# Volume per atom and formation energy for a set of crystals that contain indium

Values of volume per atom and formation energy for 13 crystals that contain indium are given below. They were calculated with SIESTA 5.4.2 at the PBEsol+D3 level. Mean atomic masses are given from the formula and are not calculation results. Calculations of this kind do not show whether all of these crystals can be made. Some exist only on paper.

| crystal | mean atomic mass (u) | volume per atom (Å³) | formation energy (eV/atom) |
|---|---|---|---|
| In6SbAs3N2 (P3m1) | 88.6 | 24.5 | 0.0346 |
| In6BAs7 (R3m) | 87.4 | 26.2 | -0.0361 |
| GaInSb2 (F-43m) | 107.0 | 31.5 | -0.0780 |
| In8Sb7As (Fmm2) | 115.4 | 33.6 | -0.0916 |
| GaInSbP (Ima2) | 84.3 | 26.9 | -0.1228 |
| In6PN5 (Cm) | 65.8 | 16.9 | -0.1349 |
| GaIn2As3 (I-4m2) | 87.4 | 26.4 | -0.2388 |
| Al2In4SbAs3P2 (P1) | 76.8 | 26.2 | -0.2533 |
| AlIn3Hg2Te8 (C2) | 128.1 | 32.9 | -0.2848 |
| GaInN2 (P3m1) | 53.1 | 13.4 | -0.4388 |
| AlGa2In3N6 (Cm) | 49.6 | 13.2 | -0.5540 |
| In3Se2S (Cm) | 89.1 | 27.4 | -0.5619 |
| Al2Ga3InN6 (P31m) | 38.5 | 11.6 | -0.9993 |

For In8Sb7As the volume per atom is 33.6 Å³, the largest value here. For Al2Ga3InN6 it is 11.6 Å³, the smallest value. Where the mean atomic mass is higher, the volume per atom is mostly larger too.

An exception: In6SbAs3N2 has a higher mean atomic mass than GaInSbP (88.6 u against 84.3 u), yet its volume per atom of 24.5 Å³ is smaller than the 26.9 Å³ of GaInSbP. Splitting the table, the 5 crystals that contain nitrogen average 15.9 Å³ in volume per atom. The others average 28.9 Å³.